The table lists the substitution energy and distance to the site's neighbours of 17 bismuth-doped crystals. All values were calculated with PBE+D3(BJ) in VASP.

```
crystal,crystal structure,defect,substitution energy (eV),mean distance to neighbours (Å)
NbMoS4,Pmma,"Bi-doped, cell of 24 atoms",5.5,2.653
GaSe,R3m,"Bi-doped, cell of 28 atoms",2.0,2.679
PtSe2,CdI2 type,"Bi-doped, cell of 27 atoms",0.3,2.716
Sn4SeS7,Pm,"Bi-doped, cell of 24 atoms",1.2,2.732
PtSeS,P-3m1,"Bi-doped, cell of 24 atoms",1.2,2.736
Pt3Te2Se3S,P3m1,"Bi-doped, cell of 36 atoms",0.3,2.736
PtTe2,CdI2 type,"Bi-doped, cell of 27 atoms",0.1,2.782
TiMoSe4,P-6m2,"Bi-doped, cell of 24 atoms",4.1,2.786
Re2SeS3,Pm,"Bi-doped, cell of 24 atoms",0.6,2.871
W3MoTe4Se4,Pmm2,"Bi-doped, cell of 24 atoms",1.5,2.871
Ga6In6TeSe9S2,P31m,"Bi-doped, cell of 24 atoms",2.1,2.911
ZnSnSe2,R3m,"Bi-doped, cell of 28 atoms",1.0,2.946
TaSe2,P6_3/mmc,"Bi-doped, cell of 36 atoms",1.7,2.957
TaNbTe2Se2,P-6m2,"Bi-doped, cell of 24 atoms",2.0,2.977
ZrHfSnSe6,P3m1,"Bi-doped, cell of 36 atoms",2.6,3.038
Zr2HfSe4S2,P3m1,"Bi-doped, cell of 36 atoms",2.5,3.053
SnPb2I6,P3m1,"Bi-doped, cell of 36 atoms",1.8,3.188
```

The distance to the site's neighbours ranges from 2.653 Å for Bi-doped NbMoS4 to 3.188 Å for Bi-doped SnPb2I6. The distance to the site's neighbours does not follow the substitution energy in any clear way here. All defects here carry no charge. The energies refer to exchanging atoms with the pure elements.